# Crystals of space group I-42m: minimum direct gap and volume per atom

The 10 crystals of space group I-42m in the table below are compared by their minimum direct gap and volume per atom, which were computed with SIESTA 5.4.2 at the PBEsol level.

| crystal | minimum direct gap (eV) | volume per atom (Å³) |
|---|---|---|
| AlGaAg2S4 | 1.1 | 21.145 |
| K3NbO8 | 2.8 | 14.842 |
| CdAu2SiS4 | 0.3 | 21.625 |
| GaInAg2S4 | 0.4 | 22.756 |
| CaLi2SiO4 | 5.8 | 10.188 |
| ScGaCu2S4 | 1.2 | 19.383 |
| Zr3SnO8 | 3.5 | 11.340 |
| KLaHf2O6 | 4.0 | 13.463 |
| K2CaSiO4 | 3.9 | 15.949 |
| Zr3HfO8 | 4.0 | 11.094 |

The minimum direct gap ranges from 0.3 eV for CdAu2SiS4, which has the smallest minimum direct gap, up to 5.8 eV for CaLi2SiO4, which has the largest minimum direct gap. There is a tendency in the table for a larger minimum direct gap to go together with a smaller volume per atom, even if not every crystal fits it.

Not all crystals fit this pattern, as the case of GaInAg2S4 and CdAu2SiS4 shows: the minimum direct gap of GaInAg2S4 is larger (0.4 eV against 0.3 eV), while its volume per atom is larger (22.756 Å³ against 21.625 Å³). The 4 crystals that contain sulfur have a mean minimum direct gap of 0.8 eV, compared with 4.0 eV for the rest.